### Maximum zone-centre phonon frequency without LO shift, elastic constant C11 and elastic constant C13 of crystals of space group P3m1 that contain carbon

Values of maximum zone-centre phonon frequency without LO shift, elastic constant C11 and elastic constant C13 are given for 13 crystals of space group P3m1 that contain carbon. All were obtained from SevenNet-l3i5 calculations performed with SevenNet.

```json
[
  {"crystal": "TaNbVC3", "max. phonon at Γ, no LO shift (cm⁻¹)": 653.36, "C11 (GPa)": 520, "C13 (GPa)": 225},
  {"crystal": "HfTiCN", "max. phonon at Γ, no LO shift (cm⁻¹)": 787.05, "C11 (GPa)": 438, "C13 (GPa)": 136},
  {"crystal": "HfTi2CN2", "max. phonon at Γ, no LO shift (cm⁻¹)": 571.78, "C11 (GPa)": 437, "C13 (GPa)": 175},
  {"crystal": "TaCr2MoCN3", "max. phonon at Γ, no LO shift (cm⁻¹)": 702.45, "C11 (GPa)": 373, "C13 (GPa)": 141},
  {"crystal": "NbCrSi3C5", "max. phonon at Γ, no LO shift (cm⁻¹)": 855.83, "C11 (GPa)": 303, "C13 (GPa)": 117},
  {"crystal": "HfSi2C3", "max. phonon at Γ, no LO shift (cm⁻¹)": 914.69, "C11 (GPa)": 292, "C13 (GPa)": 64},
  {"crystal": "TaMoAsC", "max. phonon at Γ, no LO shift (cm⁻¹)": 610.12, "C11 (GPa)": 289, "C13 (GPa)": 137},
  {"crystal": "NbMoSi3C5", "max. phonon at Γ, no LO shift (cm⁻¹)": 863.73, "C11 (GPa)": 279, "C13 (GPa)": 127},
  {"crystal": "NbWSi3C5", "max. phonon at Γ, no LO shift (cm⁻¹)": 858.54, "C11 (GPa)": 271, "C13 (GPa)": 123},
  {"crystal": "TiSi2SnC2", "max. phonon at Γ, no LO shift (cm⁻¹)": 875.99, "C11 (GPa)": 184, "C13 (GPa)": 52},
  {"crystal": "Si2Sn3C3", "max. phonon at Γ, no LO shift (cm⁻¹)": 1152.68, "C11 (GPa)": 181, "C13 (GPa)": 21},
  {"crystal": "VSiSnC", "max. phonon at Γ, no LO shift (cm⁻¹)": 899.79, "C11 (GPa)": 179, "C13 (GPa)": 124},
  {"crystal": "TaSi7Ge4C4", "max. phonon at Γ, no LO shift (cm⁻¹)": 836.33, "C11 (GPa)": 156, "C13 (GPa)": 100}
]
```

- Si2Sn3C3 has the highest maximum zone-centre phonon frequency without LO shift in the table, 1152.68 cm⁻¹. The lowest value, 571.78 cm⁻¹, belongs to HfTi2CN2.
- Where the elastic constant C13 is higher, the maximum zone-centre phonon frequency without LO shift is mostly lower.
- Contrary to this tendency, the maximum zone-centre phonon frequency without LO shift of NbMoSi3C5 (863.73 cm⁻¹) is higher than that of TaSi7Ge4C4 (836.33 cm⁻¹), even though the elastic constant C13 of NbMoSi3C5 (127 GPa) is higher than that of TaSi7Ge4C4 (100 GPa).
- The 8 crystals in the table that contain silicon differ in mean maximum zone-centre phonon frequency without LO shift from the others: 907.20 cm⁻¹ compared with 664.95 cm⁻¹.
- In the series NbCrSi3C5 855.83 cm⁻¹, NbMoSi3C5 863.73 cm⁻¹, NbWSi3C5 858.54 cm⁻¹, in which one element is replaced by the next member of its group, the maximum zone-centre phonon frequency without LO shift does not change monotonically.